**Bulk modulus, transverse speed of sound and density of crystals that contain mercury**

For 9 crystals that contain mercury, the bulk modulus, transverse speed of sound and density were calculated with PET-OMAD-S+D3(BJ) in UPET 0.3.1 and are given in the table.

```
crystal         structure  bulk modulus (GPa)  transverse speed of sound (km/s)  density (g/cm³)
MgBeHgS3             P3m1               68.08                              2.10              4.6
MgZnHgS3             P3m1               66.66                              1.97              5.0
MgCdHgS3             P3m1               62.93                              1.68              5.1
Mg2Cd3Hg3S8          P222               63.17                              1.68              5.5
Zn3Cd2HgTe3Se3       P31m               51.70                              1.52              6.3
Zn2CdHg2Te5          Imm2               48.97                              1.47              7.0
Cd2Hg2Te3S             Pm               48.67                              1.30              7.0
ZnHgSe2              P3m1               59.65                              1.60              7.1
ZnHg2Te3             Imm2               48.28                              1.33              7.6
```

ZnHg2Te3 has the highest density in the set, 7.6 g/cm³, while MgBeHgS3 has the lowest density, 4.6 g/cm³. Crystals with a higher bulk modulus tend to have a lower density. ZnHgSe2 has a higher bulk modulus than Zn2CdHg2Te5, 59.65 GPa against 48.97 GPa. Its density is nevertheless higher, 7.1 g/cm³ against 7.0 g/cm³.

Whether all of these crystals can be made is not shown by the calculations. Some exist only on paper.